Point defects in crystals that contain gallium: change in volume per atom and distance to the site's neighbours

Calculation setup: PBEsol, code VASP 6.6.1. The table gives change in volume per atom and distance to the site's neighbours for 7 point defects in crystals that contain gallium.

| crystal | crystal structure | defect | change in volume (%) | mean distance to neighbours (Å) |
|---|---|---|---|---|
| Al3Ga | Cmmm | Hg-doped, cell of 32 atoms | 1.43 | 2.91 |
| GaInS3 | R32 | Sn-doped, cell of 30 atoms | 0.86 | 2.63 |
| AlGaB3N5 | R3m | 5% O | 0.83 | 1.91 |
| Ga3AlN4 | Cm | 16.7% Zn | 0.42 | 1.98 |
| GaAl3N4 | Pm-3m | Zn-doped, cell of 32 atoms | 0.20 | 2.08 |
| Al2GaBP3N | Amm2 | C-doped, cell of 32 atoms | 0.15 | 1.96 |
| GaAlSb2 | R3m | Cd-doped, +2.4% biaxial strain in the (0001) plane, cell of 28 atoms | −0.05 | 2.77 |

Knowing the change in volume per atom of a crystal here tells you little about its distance to the site's neighbours. The largest distance to the site's neighbours in the table belongs to Hg-doped Al3Ga (2.91 Å), the smallest to AlGaB3N5 with 5% O (1.91 Å). The 4 crystals that contain nitrogen have a mean distance to the site's neighbours of 1.98 Å, the rest a mean of 2.77 Å.